# Band gaps of crystals that contain tantalum

We calculated the band gaps of 8 crystals that contain tantalum with G0W0@PBE, using VASP. The table collects the results. The geometries come from an earlier relaxation with r2SCAN, not from the method used for the values. Unlike the other columns, the mean atomic mass is taken from the formula alone.

| crystal | structure | band gap (eV) | mean atomic mass (u) |
|---|---|---|---|
| Sc2TaNbO8 | P2 | 5.418 | 40.98 |
| Y2TaNbO8 | P2 | 5.322 | 48.30 |
| Li2TaNbO6 | R3 | 5.151 | 38.37 |
| ScTaO4 | P2_1/c | 3.990 | 48.32 |
| Ta2O5 | Cmmm | 3.424 | 63.13 |
| TaNbO5 | Pm | 2.973 | 50.55 |
| Ba2ScTaO6 | Pmm2 | 2.818 | 59.66 |
| NaTaN2 | R-3m | 1.990 | 57.99 |

The band gap ranges from 1.990 eV for NaTaN2 up to 5.418 eV for Sc2TaNbO8. Crystals with a larger band gap mostly have a lower mean atomic mass.

Ta2O5 and NaTaN2 go against this. Ta2O5 has the larger band gap, 3.424 eV to 1.990 eV, while its mean atomic mass of 63.13 u is higher than the 57.99 u of NaTaN2. The 4 crystals that contain niobium have a mean band gap of 4.716 eV. The others average 3.055 eV.